Calculated band gap and effective hole mass for crystals that contain sodium

Listed below are band gap and effective hole mass of 8 crystals that contain sodium. All values were calculated with r2SCAN using VASP 6.6.1. The crystal structures were relaxed beforehand with PBEsol.

```
crystal    structure  band gap (eV)  hole mass (mₑ)
NaInGeF6       F-43m            4.4             1.6
KNa3I4         Pm-3m            4.3             0.9
Na2AlGaO4         Pc            3.9             3.1
Na2PtH4       I4/mmm            2.5             2.4
Na2ZnSnO4     C222_1            2.2             1.4
NaAgCl2       P4/mmm            1.9             0.7
NaLaMg4P4       P2/m            1.3             0.4
Na9SbP2         Immm            1.2             0.3
```

NaInGeF6 has the largest band gap in the table, 4.4 eV. The smallest belongs to Na9SbP2, with 1.2 eV. Crystals with a larger effective hole mass mostly have a larger band gap as well. An exception is Na2AlGaO4. Its effective hole mass, 3.1 mₑ, is larger than that of NaInGeF6, 1.6 mₑ, but its band gap, 3.9 eV, is smaller than the 4.4 eV of NaInGeF6. Not all of these crystals are necessarily possible to make, which these calculations cannot show, and some exist only on paper.